We consider 6 point defects in crystals that contain oxygen. Their change in volume per atom and distance to the site's neighbours were computed in the unnamed plane-wave code at the PBEsol level and are listed below.

| crystal | crystal structure | defect | change in volume (%) | mean distance to neighbours (Å) |
|---|---|---|---|---|
| GaCuW2O8 | P2 | 12.5% N | 0.7 | 1.90 |
| Sr2RuO4 | I4/mmm | 25% Cl | 35.7 | 2.74 |
| CrReO4 | P-43m | 3.12% N | -1.1 | 1.81 |
| Si2N2O | Cmc2_1 | 12.5% Ru | 3.4 | 1.90 |
| Bi2SeO2 | I4/mmm | Be-doped, cell of 25 atoms | -2.0 | 1.75 |
| ScTaO4 | P2/c | Zr-doped, cell of 24 atoms | 1.1 | 2.11 |

Of all entries, Sr2RuO4 with 25% Cl has the largest distance to the site's neighbours (2.74 Å). At the other end stands Be-doped Bi2SeO2, with 1.75 Å. The distance to the site's neighbours and the change in volume per atom tend to rise together. Where the distance to the site's neighbours is larger, the change in volume per atom is mostly larger too. Not every pair follows this. Zr-doped ScTaO4 has a distance to the site's neighbours of 2.11 Å, and Si2N2O with 12.5% Ru one of 1.90 Å. The change in volume per atom of Zr-doped ScTaO4 is smaller, however, at 1.1 % compared with 3.4 %.